This table covers 11 crystals of space group P-4m2 that contain antimony. The Young's modulus and elastic constant C13 shown for each were computed with LDA, and the runs were done in CP2K.

| crystal | Young's modulus (GPa) | C13 (GPa) |
|---|---|---|
| ZrTiCo2Sb2 | 213.75 | 90 |
| Ga2SbP | 104.91 | 49 |
| Ga2SbAs | 95.05 | 45 |
| Al2SbAs | 92.61 | 47 |
| InBSb2 | 82.54 | 50 |
| Al2GaInSb4 | 75.48 | 40 |
| AlGaIn2Sb4 | 69.01 | 39 |
| InAlSb2 | 68.88 | 39 |
| GaInSb2 | 68.25 | 38 |
| In2SbAs | 63.75 | 41 |
| In4Sb3P | 62.76 | 40 |

- There is a tendency for the elastic constant C13 and the Young's modulus to rise together, so a higher elastic constant C13 usually comes with a higher Young's modulus.
- One exception is In2SbAs, with an elastic constant C13 of 41 GPa and a Young's modulus of 63.75 GPa, compared with AlGaIn2Sb4, with an elastic constant C13 of 39 GPa and a Young's modulus of 69.01 GPa. Its elastic constant C13 is higher, but its Young's modulus is lower.
- A second exception is InBSb2 against Ga2SbAs: InBSb2 has the higher elastic constant C13 (50 GPa against 45 GPa), yet its Young's modulus of 82.54 GPa is lower than the 95.05 GPa of Ga2SbAs.
- Along Al2SbAs 92.61 GPa, Ga2SbAs 95.05 GPa, In2SbAs 63.75 GPa, where one element moves down its group, the Young's modulus shows no steady trend.